Below are densities of states near the Fermi level for 6 crystals of three elements. They come from calculations with LDA+U, carried out in VASP. Structural relaxation was done beforehand with PBE. The mean atomic mass is fixed by the formula and is not an output of the calculations.

| crystal | structure | mean atomic mass (u) | DOS within 0.2 eV of the Fermi level (states/eV per atom) |
|---|---|---|---|
| LiErTa | P6_3/mmc | 118.4 | 2.89 |
| LiZrTa | P6_3/mmc | 93.0 | 1.44 |
| LiScTa | P6_3/mmc | 77.6 | 1.33 |
| LiYTa | P6_3/mmc | 92.3 | 1.25 |
| SrCu2O3 | Cmmm | 43.8 | 0.31 |
| SrCuO2 | Cmcm | 45.8 | 0.18 |

The highest density of states near the Fermi level in the table belongs to LiErTa (2.89 states/eV per atom), the lowest to SrCuO2 (0.18 states/eV per atom). In most pairs of crystals, the one with the higher mean atomic mass also has the higher density of states near the Fermi level. LiYTa and LiScTa go against this tendency. LiYTa has the higher mean atomic mass (92.3 u against 77.6 u), yet its density of states near the Fermi level is lower (1.25 states/eV per atom against 1.33 states/eV per atom).